### Crystals that contain oxygen: formation energy, effective hole mass and band gap

We calculated the formation energy, effective hole mass and band gap for 7 crystals that contain oxygen using PBE in GPAW, and the results are gathered in the table.

| crystal | structure | formation energy (eV/atom) | hole mass (mₑ) | band gap (eV) |
|---|---|---|---|---|
| Ti3SnPb2O9 | P4/mmm | -2.2229 | 0.45 | 1.4 |
| ZrGeO3 | Amm2 | -2.3463 | 0.85 | 2.5 |
| BaNbAsO6 | P312 | -2.2442 | 1.64 | 2.0 |
| Zr2TiSiO8 | C2/m | -2.9782 | 2.09 | 1.5 |
| MnO2 | P4_2nm | -1.6276 | 2.11 | 0.5 |
| Zn5GeO6 | P3m1 | -1.2758 | 3.02 | 0.4 |
| Cu3AgSO | R3m | -0.2244 | 4.38 | 1.1 |

The formation energy spans a range from -2.9782 eV/atom for Zr2TiSiO8 up to -0.2244 eV/atom for Cu3AgSO, which mark the lowest and highest values in the set. The band gap mostly runs against the formation energy. Crystals whose formation energy is higher generally show a smaller band gap. Compare ZrGeO3 with Zr2TiSiO8. The formation energy is -2.3463 eV/atom for ZrGeO3 and -2.9782 eV/atom for Zr2TiSiO8, so ZrGeO3 has the higher formation energy. Even so, its band gap is larger: 2.5 eV against 1.5 eV. As a rule, measured band gaps are larger than those obtained with PBE.